For 7 point defects in crystals that contain cobalt we computed the change in volume per atom, substitution energy and distance to the site's neighbours at the SevenNet-0 level in SevenNet 0.13.0. The results are given in the following table.

| crystal | crystal structure | defect | change in volume (%) | substitution energy (eV) | mean distance to neighbours (Å) |
|---|---|---|---|---|---|
| CoGe | P2_13 | Pt-doped, cell of 32 atoms | 1.79 | 0.15 | 2.747 |
| NbCo2 | cubic Laves | Zr-doped, cell of 24 atoms | 1.10 | -0.32 | 2.872 |
| CoNi3Si4 | Pm | Fe-doped, +2% biaxial strain in the (100) plane, cell of 32 atoms | 0.01 | 0.20 | 2.481 |
| CoSn2 | I4/mcm | Fe-doped, cell of 24 atoms | 0.01 | 0.22 | 2.748 |
| CoNiSi2Ge2 | R3m | Pd-doped, cell of 24 atoms | 3.11 | 0.43 | 2.532 |
| CoNiPt | P3m1 | Cu-doped, cell of 27 atoms | -1.20 | -0.23 | 2.624 |
| VCoNiSi3 | R3m | Mn-doped, cell of 24 atoms | -0.17 | 0.52 | 2.447 |

The substitution energy is highest for Mn-doped VCoNiSi3 (0.52 eV) and lowest for Zr-doped NbCo2 (-0.32 eV). On the whole, the distance to the site's neighbours goes down as the substitution energy goes up: where the substitution energy is higher, the distance to the site's neighbours is mostly smaller. For Fe-doped CoSn2 against Cu-doped CoNiPt it works the other way: the higher substitution energy belongs to Fe-doped CoSn2 (0.22 eV against -0.23 eV), but the distance to the site's neighbours of Fe-doped CoSn2 is larger (2.748 Å against 2.624 Å). For the defects, we take the neutral charge state and measure energies against the pure elements as the source and sink of atoms.